### Computed transverse speed of sound, elastic constant C12, Young's modulus and lattice parameter a of selected crystals of space group P-31m that contain oxygen

This table lists the transverse speed of sound, elastic constant C12, Young's modulus and lattice parameter a of 19 crystals of space group P-31m that contain oxygen, calculated with PET-OMat-S in UPET.

<table>
<tr><th>crystal</th><th>transverse speed of sound (km/s)</th><th>C12 (GPa)</th><th>Young's modulus (GPa)</th><th>a (Å)</th></tr>
<tr><td>NiAs2O6</td><td>3.746</td><td>139.2</td><td>196.4</td><td>4.845</td></tr>
<tr><td>CaIr2O6</td><td>2.415</td><td>114.0</td><td>109.9</td><td>5.294</td></tr>
<tr><td>CaRh2O6</td><td>2.942</td><td>106.5</td><td>109.1</td><td>5.230</td></tr>
<tr><td>SrPd2O6</td><td>2.519</td><td>89.4</td><td>86.6</td><td>5.225</td></tr>
<tr><td>MnAs2O6</td><td>3.590</td><td>128.3</td><td>167.5</td><td>4.887</td></tr>
<tr><td>SrAs2O6</td><td>3.434</td><td>100.0</td><td>143.3</td><td>4.954</td></tr>
<tr><td>CdAs2O6</td><td>3.227</td><td>125.8</td><td>153.6</td><td>4.929</td></tr>
<tr><td>SrNi2O6</td><td>2.788</td><td>77.8</td><td>91.6</td><td>4.872</td></tr>
<tr><td>SrPt2O6</td><td>2.170</td><td>100.4</td><td>90.8</td><td>5.301</td></tr>
<tr><td>Al2MoO6</td><td>5.786</td><td>130.1</td><td>386.9</td><td>4.800</td></tr>
<tr><td>In2MoO6</td><td>3.655</td><td>131.0</td><td>219.7</td><td>5.322</td></tr>
<tr><td>PdAs2O6</td><td>3.255</td><td>131.2</td><td>161.1</td><td>4.924</td></tr>
<tr><td>CaCo2O6</td><td>3.182</td><td>93.5</td><td>108.6</td><td>4.863</td></tr>
<tr><td>La2MoO6</td><td>2.669</td><td>147.9</td><td>113.4</td><td>5.805</td></tr>
<tr><td>CaAs2O6</td><td>3.719</td><td>110.9</td><td>155.4</td><td>4.919</td></tr>
<tr><td>CdBi2O6</td><td>2.109</td><td>101.5</td><td>91.4</td><td>5.622</td></tr>
<tr><td>CdP2O6</td><td>3.981</td><td>133.0</td><td>201.5</td><td>4.578</td></tr>
<tr><td>PbAs2O6</td><td>2.963</td><td>101.8</td><td>142.9</td><td>4.975</td></tr>
<tr><td>Tl2MoO6</td><td>2.549</td><td>119.9</td><td>145.0</td><td>5.498</td></tr>
</table>

Of the crystals listed, La2MoO6 has the largest lattice parameter a (5.805 Å) and CdP2O6 the smallest (4.578 Å). Across the table, the transverse speed of sound mostly falls as the lattice parameter a rises, though not in every case. The tendency does not hold for In2MoO6 and SrNi2O6. Although the lattice parameter a of In2MoO6 is larger (5.322 Å compared with 4.872 Å), its transverse speed of sound, 3.655 km/s, is higher than that of SrNi2O6, 2.788 km/s.